Electron affinity, ionisation energy and band gap for films with (100) faces

The following 12 films with (100) faces are listed with their electron affinity, ionisation energy and band gap, as calculated in GPAW with HSE06@PBE. All crystal structures come from a prior relaxation with r2SCAN.

| crystal | crystal structure | film | electron affinity (eV) | ionisation energy (eV) | band gap (eV) |
|---|---|---|---|---|---|
| CdSeO4(100) | Pmn2_1 | 13.1 Å | 5.3 | 9.24 | 4.0 |
| Al2GaSb2As(100) | Imm2 | 6.4 Å | 4.6 | 5.34 | 0.8 |
| AlInAs2(100) | Pmn2_1 | 6.2 Å | 4.4 | 5.60 | 1.2 |
| InAlN2(100) | Pna2_1 | 8.6 Å | 4.0 | 6.10 | 2.1 |
| SiO2(100) | rutile | 4.2 Å | 3.5 | 10.24 | 6.7 |
| AlGa2As3(100) | Imm2 | 4.0 Å | 3.3 | 5.80 | 2.5 |
| Pb2SeS(100) | P4/nmm | 8.6 Å | 3.2 | 4.94 | 1.7 |
| SiGe3(100) | C2/m | 6.5 Å, H-capped | 3.2 | 4.97 | 1.8 |
| SrCl2(100) | Pnnm | 9.9 Å | 2.1 | 8.46 | 6.4 |
| ZrO2(100) | P4_2/nmc | 5.4 Å | 1.5 | 5.93 | 4.4 |
| CsCSN(100) | Pnma | 4.0 Å | 1.4 | 6.57 | 5.2 |
| BaSrF4(100) | P4/nmm | 6.3 Å | 0.8 | 7.92 | 7.1 |

Band gap ranges from 0.8 eV for Al2GaSb2As(100) to 7.1 eV for BaSrF4(100). Crystals with a higher ionisation energy mostly have a larger band gap as well. Against the tendency: ionisation energy 9.24 eV for CdSeO4(100) and 6.57 eV for CsCSN(100), band gap 4.0 eV and 5.2 eV. The band gap of CdSeO4(100) is thus smaller despite its higher ionisation energy. A further exception is Al2GaSb2As(100). Its ionisation energy of 5.34 eV is higher than that of Pb2SeS(100) (4.94 eV), but its band gap of 0.8 eV is smaller than the 1.7 eV of Pb2SeS(100). The mean band gap is 1.6 eV among the 4 crystals that contain aluminium and 4.7 eV among the others.